The following table holds the density of states near the Fermi level, net spin moment per atom and surface energy of 15 films with (010) faces. Each value was obtained from a PBEsol calculation in VASP 6.6.1.

```
crystal,crystal structure,film,DOS within 0.2 eV of the Fermi level (states/eV per atom),net moment per atom (μB),surface energy (J/m²)
MnMo(010),Cmmm,8.5 Å,1.135,0.763,2.874
Fe5CoNi2(010),Cmm2,9.6 Å,1.081,1.970,2.639
FeCo(010),Cmme,4.0 Å,1.025,2.238,2.572
Fe3Co(010),Cmmm,4.0 Å,1.012,2.425,2.679
CrFeAs2(010),Pmc2_1,6.0 Å,0.822,0.581,2.006
FeNiF4(010),Cmmm,13.4 Å,0.783,1.000,0.411
Mn2CoNiP2(010),P2_1/m,5.1 Å,0.725,1.016,2.302
MnCrAs2(010),Pmc2_1,12.2 Å,0.700,0.927,2.289
ScMnNi2P2(010),Pmc2_1,20.6 Å,0.650,0.517,1.913
NbVO4(010),P2_1/c,7.1 Å,0.557,0.273,1.064
TiRuO4(010),Cmmm,13.2 Å,0.545,0.129,0.657
ZrVSe4(010),Pc,6.3 Å,0.520,0.167,0.731
NaCoO2(010),Pmmn,8.6 Å,0.504,0.250,0.022
Al3CoNiPt(010),Amm2,8.2 Å,0.449,0.006,1.655
Li2VMoO4(010),C2/m,6.9 Å,0.261,0.046,1.641
```

Among these crystals, MnMo(010) reaches the highest density of states near the Fermi level. The crystal with the lowest density of states near the Fermi level is Li2VMoO4(010). The net spin moment per atom broadly follows the density of states near the Fermi level.

One exception is MnMo(010). Its density of states near the Fermi level of 1.135 states/eV per atom exceeds the 1.012 states/eV per atom of Fe3Co(010), but its net spin moment per atom (0.763 μB) is smaller than that of Fe3Co(010) (2.425 μB). A further exception appears when CrFeAs2(010) is compared with Mn2CoNiP2(010). Here CrFeAs2(010) shows the higher density of states near the Fermi level (0.822 states/eV per atom against 0.725 states/eV per atom). Yet its net spin moment per atom of 0.581 μB is smaller than the 1.016 μB found for Mn2CoNiP2(010). Averaged over the 4 crystals that contain oxygen, the density of states near the Fermi level is 0.467 states/eV per atom. For the remaining crystals the mean is 0.809 states/eV per atom.